The table below lists the net spin moment per atom and density of states near the Fermi level of 10 crystals that contain manganese, calculated with PW91 in GPAW 26.7.0. The crystal structures used here had been relaxed beforehand with PBEsol. The column of mean atomic masses is derived from the formulas and is independent of the calculations. It should be kept in mind that calculations like these cannot tell whether all of the crystals are realisable, and some have never been made.

```
crystal            mean atomic mass (u)  net moment per atom (μB)  DOS within 0.2 eV of the Fermi level (states/eV per atom)
YMnGa (P4/nmm)                    71.19                       0.8                                                        0.9
La2MnNiS6 (Fm-3m)                 58.38                       0.3                                                        0.3
MnO2 (P4_2/mnm)                   28.98                       0.0                                                        0.2
Mn2Pt2SnSb (R3m)                 123.42                       1.2                                                        0.4
NbMn2RuO6 (R3)                    39.98                       0.9                                                        0.4
MnZnCd2O4 (P3m1)                  51.14                       0.6                                                        0.1
MnCo2Pd5 (Pm)                     88.11                       1.1                                                        1.0
MnFeNi3Pd3 (Amm2)                 75.77                       1.2                                                        0.7
VMnB2O6 (R-3)                     22.35                       0.6                                                        0.4
Sr2MnS4 (I4/mmm)                  51.20                       0.5                                                        0.4
```

The mean atomic mass and the net spin moment per atom move largely in step, and a larger net spin moment per atom is found mostly among the crystals whose mean atomic mass is higher. Among the crystals that break the pattern are La2MnNiS6 and NbMn2RuO6, where a higher mean atomic mass for La2MnNiS6 (58.38 u against 39.98 u) goes with a smaller net spin moment per atom (0.3 μB against 0.9 μB).